I computed the Poisson's ratio, mean nearest-neighbour distance, shear modulus and density of 17 crystals of two elements at the GFN1-xTB level with tblite, and the table below summarizes the values.

\begin{tabular}{lrrrrr}
\hline
crystal & structure & Poisson's ratio & mean nearest-neighbour distance (Å) & shear modulus (GPa) & density (g/cm³) \\
\hline
BN & rock salt & 0.1945 & 1.7612 & 288.5 & 3.772 \\
SiC2 & P3m1 & 0.2459 & 1.7144 & 155.7 & 3.057 \\
Ir7Sb & Fm-3m & 0.2484 & 2.7153 & 131.0 & 21.514 \\
TiRh7 & Fm-3m & 0.2592 & 2.7164 & 104.1 & 11.251 \\
BN & P-6m2 & 0.2405 & 1.4462 & 78.6 & 2.228 \\
Ge4C & I-4m2 & 0.2929 & 2.2998 & 43.9 & 5.225 \\
SiGe & rock salt & 0.3294 & 2.6387 & 42.3 & 4.551 \\
Si7Sn & Pm & 0.2920 & 2.4236 & 39.0 & 2.850 \\
Si3Ge5 & P-43m & 0.2838 & 2.4731 & 37.5 & 3.966 \\
Si3Sn & C2/m & 0.3109 & 2.4508 & 36.2 & 3.526 \\
AlAs & Pa-3 & 0.2748 & 2.3868 & 35.5 & 4.364 \\
Si3Sn7 & R3m & 0.3509 & 2.6282 & 20.1 & 5.056 \\
Ge3Sn & Fmm2 & 0.3602 & 2.4974 & 19.9 & 5.127 \\
Pt7Sn & Fm-3m & 0.4684 & 2.8658 & 13.3 & 18.513 \\
Ge5Sn7 & P3m1 & 0.3931 & 2.6153 & 13.1 & 5.576 \\
GeSn & P-3m1 & 0.3907 & 2.6060 & 12.9 & 5.564 \\
CuCl & wurtzite & 0.4029 & 2.3848 & 12.3 & 3.930 \\
\hline
\end{tabular}

Pt7Sn has the highest Poisson's ratio in the table, at 0.4684, while the lowest Poisson's ratio, 0.1945, belongs to BN (rock salt). As a rule, though with some exceptions, I find a lower shear modulus for crystals whose Poisson's ratio is higher. The tendency does not hold for SiGe and AlAs. The Poisson's ratio of SiGe is higher (0.3294, against 0.2748 for AlAs). Its shear modulus is higher (42.3 GPa, against 35.5 GPa).